The table below lists the substitution energy and change in volume per atom of 8 zinc-doped crystals that contain arsenic, calculated with PET-OMat-S in UPET.

| crystal | crystal structure | defect | substitution energy (eV) | change in volume (%) |
|---|---|---|---|---|
| Al3AsP2 | Imm2 | Zn-doped, cell of 30 atoms | 1.105 | 0.161 |
| Al4In2As5P | P3m1 | Zn-doped, cell of 36 atoms | 0.660 | 0.116 |
| AlAs | zinc blende | Zn-doped, cell of 32 atoms | 0.870 | 0.032 |
| Ga4In2As5P | Pmm2 | Zn-doped, cell of 24 atoms | 0.456 | -0.401 |
| Al2In3Sb3As2 | R3m | Zn-doped, cell of 30 atoms | 0.276 | -0.473 |
| In2AsP | P3m1 | Zn-doped, cell of 36 atoms | 0.283 | -1.432 |
| AlInAs2 | P-4m2 | Zn-doped, cell of 32 atoms | 0.231 | -1.513 |
| In6AsP5 | C222 | Zn-doped, cell of 24 atoms | 0.375 | -2.024 |

Crystals with a larger change in volume per atom mostly had a higher substitution energy as well, though not in every case. The trend did not hold for Zn-doped Al2In3Sb3As2 and Zn-doped In6AsP5: Zn-doped Al2In3Sb3As2 had the larger change in volume per atom (-0.473 %, against -2.024 % for Zn-doped In6AsP5), but its substitution energy, 0.276 eV, was lower than that of Zn-doped In6AsP5, 0.375 eV. The substitution energy ranged from 0.231 eV for Zn-doped AlInAs2 to 1.105 eV for Zn-doped Al3AsP2. All defects were treated as neutral. Their energies refer to atoms exchanged with the pure elements.